The work function and mean nearest-neighbour distance shown here for 14 sheets that contain tantalum were not measured but calculated, with LDA as implemented in SIESTA.

| crystal | form | work function (eV) | mean nearest-neighbour distance (Å) |
|---|---|---|---|
| TaNbO4 | single layer | 7.2 | 2.01 |
| TaS2 | turned 180°, S over Ta | 6.3 | 2.45 |
| HfTaSn2S8 | single layer | 6.0 | 2.50 |
| TaSe2 | 3 layers | 5.1 | 2.58 |
| TaMoSe3S | single layer | 5.8 | 2.47 |
| Ta2SnS6 | single layer | 5.8 | 2.48 |
| Ta2PdS6 | single layer | 5.8 | 2.38 |
| TaWS4 | 2 layers | 5.9 | 2.41 |
| HfTaSe4 | 4 layers | 5.2 | 2.60 |
| Ta2PbS6 | single layer | 6.1 | 2.49 |
| TaSbSe4 | 2 layers | 5.7 | 2.60 |
| TaMoSe4 | single layer | 5.7 | 2.55 |
| ZrTaSe4 | single layer | 5.2 | 2.60 |
| TaSeS | single layer | 6.0 | 2.49 |

Among these crystals, TaSe2 had the smallest work function (5.1 eV) and TaNbO4 the largest (7.2 eV). The work function and the mean nearest-neighbour distance tended to move in opposite directions: where the work function was larger, the mean nearest-neighbour distance was usually smaller. An exception to this tendency was Ta2PbS6: its work function was larger than that of Ta2PdS6 (6.1 eV against 5.8 eV), yet its mean nearest-neighbour distance was larger (2.49 Å against 2.38 Å). Another exception involved HfTaSn2S8 and TaMoSe3S. Although HfTaSn2S8 had the larger work function, at 6.0 eV against 5.8 eV for TaMoSe3S, its mean nearest-neighbour distance of 2.50 Å was larger than the 2.47 Å found for TaMoSe3S. Among the crystals in the table, 7 contain selenium. Their mean work function was 5.5 eV, while that of the others was 6.2 eV.